The table below lists the change in volume per atom, substitution energy and gap between filled and empty levels of 11 point defects in crystals that contain oxygen, all calculated with PBEsol in VASP.

```
crystal    crystal structure                      defect  change in volume (%)  substitution energy (eV)  gap between filled and empty levels (eV)
ScTa2AlO8               Imm2  Nb-doped, cell of 36 atoms                -0.073                      0.59                                      2.52
Ba2CuClO2               R-3m  Zn-doped, cell of 24 atoms                 0.671                      0.90                                      0.00
Al2O3                   R-3c  Cu-doped, cell of 40 atoms                 0.738                      7.21                                      0.88
YNbSi2O8                 I-4   N-doped, cell of 24 atoms                 0.842                      4.69                                      0.86
ScTaO4                I4_1md  Zr-doped, cell of 36 atoms                 1.174                      1.02                                      0.00
ScAlO3                   R3c  Ga-doped, cell of 40 atoms                 1.203                      3.10                                      4.72
YSc3O6                    R3  Sn-doped, cell of 40 atoms                 1.800                      6.55                                      0.00
Zn4GeSnO8              F-43m  Cd-doped, cell of 28 atoms                 2.544                      1.07                                      0.75
Sr3V2O8                 R-3m  Ta-doped, cell of 26 atoms                 3.140                     -0.18                                      3.65
ZnBe3SeO3                 Pm  In-doped, cell of 32 atoms                 3.489                      1.40                                      0.00
Si3SnO8                 Pmmm  Ag-doped, cell of 36 atoms                 3.509                     10.17                                      0.00
```

Averaged over the 3 crystals that contain aluminium, the gap between filled and empty levels is 2.71 eV, compared with 0.66 eV for the others. Comparing the substitution energy with the gap between filled and empty levels across the table reveals no clear trend. Here the defects carry no charge, and each energy refers to exchange of atoms with the pure elements.